**Density, volume per atom and minimum direct gap of crystals that contain tantalum**

The table covers 15 crystals that contain tantalum. Each row gives density, volume per atom and minimum direct gap as calculated with WC, using GPAW 26.7.0.

| crystal | structure | density (g/cm³) | volume per atom (Å³) | minimum direct gap (eV) |
|---|---|---|---|---|
| Ba2LaTaO6 | Pmm2 | 6.44 | 17.812 | 3.199 |
| ScTaO4 | I-4m2 | 6.13 | 13.094 | 2.961 |
| LuTaO4 | I-4m2 | 8.18 | 14.212 | 2.894 |
| Ta2O5 | Cmmm | 7.57 | 13.847 | 2.735 |
| KTaO3 | cubic perovskite | 7.00 | 12.717 | 2.725 |
| YTaO4 | Cmmm | 7.04 | 13.120 | 2.703 |
| LuTaO4 | Cmmm | 9.10 | 12.766 | 2.672 |
| LuTaO4 | P-4m2 | 10.51 | 11.056 | 2.658 |
| ScTaO4 | Cmmm | 6.79 | 11.816 | 2.541 |
| TaCu3S4 | P-43m | 5.11 | 20.291 | 2.312 |
| K2TaNbO6 | P4/mmm | 5.87 | 12.664 | 1.957 |
| TaAlO4 | Cmmm | 7.23 | 10.405 | 1.845 |
| TaFeSb | half-Heusler | 11.61 | 17.093 | 1.523 |
| Cs2TaNbO6 | P4/mmm | 7.67 | 13.765 | 1.354 |
| BaTaNO2 | P4mm | 8.64 | 14.005 | 0.964 |

The volume per atom is largest for TaCu3S4, at 20.291 Å³, and smallest for TaAlO4, at 10.405 Å³. Sorting by volume per atom does not bring the minimum direct gap into any clear order in this set. Ta2O5 has a minimum direct gap of 2.735 eV and Cs2TaNbO6 one of 1.354 eV, although their volume per atom is almost the same (13.847 Å³ and 13.765 Å³). Keep in mind that calculations like these say nothing about whether each crystal can be made. Some exist only on paper.